With the unnamed code, the mean nearest-neighbour distance and lattice parameter c were computed at the PBE+D3(BJ) level for 7 crystals of space group P-31m, which are collected in the following table. Unlike the other columns, the mean atomic mass is determined by the composition alone and does not come from the calculations.

```
crystal   mean nearest-neighbour distance (Å)  mean atomic mass (u)  c (Å)
ScVF6                                  1.9752                    26   5.51
GeSn2Se6                               2.6246                    87   6.03
Zr2HfSe6                               2.6722                    93   6.05
ZrHf2Se6                               2.6709                   102   6.07
ScVCl6                                 2.3931                    39   6.07
ScVBr6                                 2.5528                    72   6.31
ScVI6                                  2.7752                   107   6.67
```

A tendency is seen for the mean atomic mass to be higher where the mean nearest-neighbour distance is larger. One deviation is found for Zr2HfSe6 and ZrHf2Se6. The mean nearest-neighbour distance is 2.6722 Å for Zr2HfSe6 and 2.6709 Å for ZrHf2Se6, while the mean atomic mass is 93 u and 102 u, so the mean atomic mass of Zr2HfSe6 is lower despite its larger mean nearest-neighbour distance. Among the listed crystals, the mean nearest-neighbour distance of ScVI6 is largest and that of ScVF6 is smallest, with 2.7752 Å and 1.9752 Å respectively.